Listed here are 12 crystals that contain calcium with their volumes per atom. The values were calculated with PET-OMat-S+D3(BJ), using UPET. The column of mean atomic mass is fixed by the formula of each crystal and is not a computed result.

| crystal | structure | volume per atom (Å³) | mean atomic mass (u) |
|---|---|---|---|
| CaH2O2 | P-3m1 | 10.575 | 14.8 |
| Ca2TiMn2O8 | C2/m | 11.994 | 28.1 |
| Ca3AsPO8 | R3m | 12.132 | 27.2 |
| CaO | rock salt | 13.768 | 28.0 |
| Ca6SbAsN2 | Fm-3m | 21.519 | 46.5 |
| CaS | rock salt | 22.444 | 36.1 |
| SrCa2MgSi2 | Pmc2_1 | 25.517 | 41.4 |
| CaMgBr2Cl2 | Cm | 27.057 | 49.2 |
| CaS | P6_3/mmc | 27.401 | 36.1 |
| Cs2Ca2Br5Cl | I4/mmm | 35.867 | 78.1 |
| CaCdI4 | C2/m | 37.633 | 110.0 |
| CaI2 | P6_3mc | 39.494 | 98.0 |

No crystal in the table exceeds the volume per atom of CaI2, which is 39.494 Å³, and none falls below that of CaH2O2, which is 10.575 Å³. There is a general tendency for the mean atomic mass to be higher in crystals with a larger volume per atom.

One exception is CaS (P6_3/mmc): its volume per atom of 27.401 Å³ is larger than the 21.519 Å³ of Ca6SbAsN2, but its mean atomic mass, 36.1 u, is lower than that of Ca6SbAsN2, 46.5 u. Splitting the table gives a mean volume per atom of 12.117 Å³ for the 4 crystals that contain oxygen and of 29.616 Å³ for all others.